**A table of longitudinal speed of sound and effective hole mass for crystals of space group P-43m**

In the following table, 11 crystals of space group P-43m are compared by their longitudinal speed of sound and effective hole mass, each value calculated with GFN1-xTB in tblite 0.8.0.

```
crystal   longitudinal speed of sound (km/s)  hole mass (mₑ)
Ag4Br3Cl                               3.059            1.27
Ag3AuCl4                               3.188            1.73
Ag4BrCl3                               3.248            1.49
Cu3AgBr4                               3.481            2.31
SiGe3C4                                8.054            0.66
Ge3C5                                  8.525            0.58
B4SbP3                                 8.578            0.20
InB3N4                                 8.971            1.08
Si3C5                                 12.456            0.86
GeC7                                  12.891            0.47
SiC7                                  15.173            0.59
```

Of all the entries, Cu3AgBr4 reaches the largest effective hole mass and B4SbP3 the smallest effective hole mass, at 2.31 mₑ and 0.20 mₑ respectively. On the whole, a higher longitudinal speed of sound goes with a smaller effective hole mass in this table. Compared with Ag4Br3Cl, Cu3AgBr4 has the higher longitudinal speed of sound (3.481 km/s against 3.059 km/s). Even so, its effective hole mass is larger: 2.31 mₑ against 1.27 mₑ. Further, the effective hole mass of Si3C5 (0.86 mₑ) is larger than that of Ge3C5 (0.58 mₑ), even though Si3C5 has the higher longitudinal speed of sound of the two, with 12.456 km/s against 8.525 km/s. Taken on their own, the 4 crystals that contain silver give a mean effective hole mass of 1.70 mₑ, against 0.63 mₑ for the rest.